### Results for crystals that contain niobium: minimum optical phonon frequency, volume per atom and maximum zone-centre phonon frequency without LO shift

This table summarises the minimum optical phonon frequency, volume per atom and maximum zone-centre phonon frequency without LO shift of 10 crystals that contain niobium. Each value comes from a PET-OMAD-S calculation run in UPET.

```json
[
  {"crystal": "TaNb5C2N4 (C2/m)", "min. optical phonon at Γ (cm⁻¹)": -70.2, "volume per atom (Å³)": 10.717, "max. phonon at Γ, no LO shift (cm⁻¹)": 710},
  {"crystal": "Nb3Al3N8 (R-3m)", "min. optical phonon at Γ (cm⁻¹)": 76.0, "volume per atom (Å³)": 10.785, "max. phonon at Γ, no LO shift (cm⁻¹)": 903},
  {"crystal": "NbVO5 (Cc)", "min. optical phonon at Γ (cm⁻¹)": 118.8, "volume per atom (Å³)": 11.178, "max. phonon at Γ, no LO shift (cm⁻¹)": 941},
  {"crystal": "NbInO4 (P2/c)", "min. optical phonon at Γ (cm⁻¹)": 113.5, "volume per atom (Å³)": 12.071, "max. phonon at Γ, no LO shift (cm⁻¹)": 779},
  {"crystal": "NbWSi4 (Cmmm)", "min. optical phonon at Γ (cm⁻¹)": 175.9, "volume per atom (Å³)": 13.875, "max. phonon at Γ, no LO shift (cm⁻¹)": 372},
  {"crystal": "Nb2MoSi4Ge2 (Cm)", "min. optical phonon at Γ (cm⁻¹)": 137.4, "volume per atom (Å³)": 14.552, "max. phonon at Γ, no LO shift (cm⁻¹)": 347},
  {"crystal": "TiTaNbRu3 (Amm2)", "min. optical phonon at Γ (cm⁻¹)": 72.9, "volume per atom (Å³)": 15.026, "max. phonon at Γ, no LO shift (cm⁻¹)": 253},
  {"crystal": "NbPt (R-3m)", "min. optical phonon at Γ (cm⁻¹)": 103.5, "volume per atom (Å³)": 16.080, "max. phonon at Γ, no LO shift (cm⁻¹)": 172},
  {"crystal": "TaNbAl2 (I4/mmm)", "min. optical phonon at Γ (cm⁻¹)": 199.5, "volume per atom (Å³)": 16.370, "max. phonon at Γ, no LO shift (cm⁻¹)": 317},
  {"crystal": "NaNbS3 (Amm2)", "min. optical phonon at Γ (cm⁻¹)": -50.2, "volume per atom (Å³)": 22.240, "max. phonon at Γ, no LO shift (cm⁻¹)": 429}
]
```

There is no obvious connection between the minimum optical phonon frequency and the volume per atom of these crystals. The highest minimum optical phonon frequency in the table belongs to TaNbAl2, at 199.5 cm⁻¹, and the lowest to TaNb5C2N4, at -70.2 cm⁻¹.

In the table of phonon frequencies, negative entries stand for imaginary frequencies. Any such entry means that the structure is not stable as given. Calculations of this kind do not show whether all of these crystals can be made, and some of them exist only on paper.